## Calculated formation energy, Young's modulus, mean nearest-neighbour distance and Debye temperature of crystals of space group C2

We report here the formation energy, Young's modulus, mean nearest-neighbour distance and Debye temperature of 11 crystals of space group C2, as calculated at the SevenNet-l3i5 level in SevenNet.

| crystal | formation energy (eV/atom) | Young's modulus (GPa) | mean nearest-neighbour distance (Å) | elastic Debye temperature (K) |
|---|---|---|---|---|
| ScAlSi2O7 | −2.9894 | 190 | 1.70 | 700 |
| TiGe4SnO12 | −1.8342 | 111 | 1.78 | 438 |
| Lu2TaNbO8 | −3.1992 | 171 | 1.97 | 399 |
| YTiTa2O8 | −2.9693 | 124 | 1.97 | 370 |
| Ti2GeO6 | −2.5513 | 36 | 1.78 | 306 |
| K4ZrHfF12 | −3.4633 | 45 | 2.24 | 279 |
| Ge2SnO6 | −1.5247 | 42 | 1.79 | 261 |
| MgGa2Se2S2 | −0.8447 | 47 | 2.37 | 254 |
| Zn4SiGe3As8 | −0.1463 | 53 | 2.43 | 234 |
| Mg2Se3C2O3 | −0.9446 | 22 | 1.61 | 207 |
| CdAu3P6 | −0.1241 | 35 | 2.30 | 161 |

CdAu3P6 shows the highest formation energy (−0.1241 eV/atom) and K4ZrHfF12 the lowest (−3.4633 eV/atom). A higher Debye temperature is, on the whole, accompanied by a lower formation energy. This tendency is not without exceptions. TiGe4SnO12 has a higher Debye temperature than K4ZrHfF12 (438 K against 279 K), yet its formation energy is higher (−1.8342 eV/atom against −3.4633 eV/atom).